**Data on crystals that contain antimony: density and volume per atom**

The table below gives the density and volume per atom of 6 crystals that contain antimony, calculated with PET-OMat-S in UPET 0.3.1. The mean atomic mass requires no calculation, being determined by the formula.

```
crystal                density (g/cm³)  mean atomic mass (u)  volume per atom (Å³)
KZnSb (P-6m2)                    3.836                 75.41                  32.6
AlGa2In2Sb5 (C222_1)             5.120                100.49                  32.6
TiSbO3 (P4mm)                    5.343                 43.52                  13.5
ScZnSb (half-Heusler)            5.624                 77.37                  22.8
Ga3Sb2N (I-4m2)                  5.678                 77.78                  22.7
GaB3Sb4 (Pmm2)                   5.857                 73.65                  20.9
```

The mean atomic masses and volumes per atom broadly rise together: crystals with a higher mean atomic mass mostly show a larger volume per atom. Compare Ga3Sb2N with KZnSb: the mean atomic mass is 77.78 u for Ga3Sb2N and 75.41 u for KZnSb, so higher for Ga3Sb2N, whereas the volume per atom of Ga3Sb2N, 22.7 Å³, is smaller than that of KZnSb, 32.6 Å³.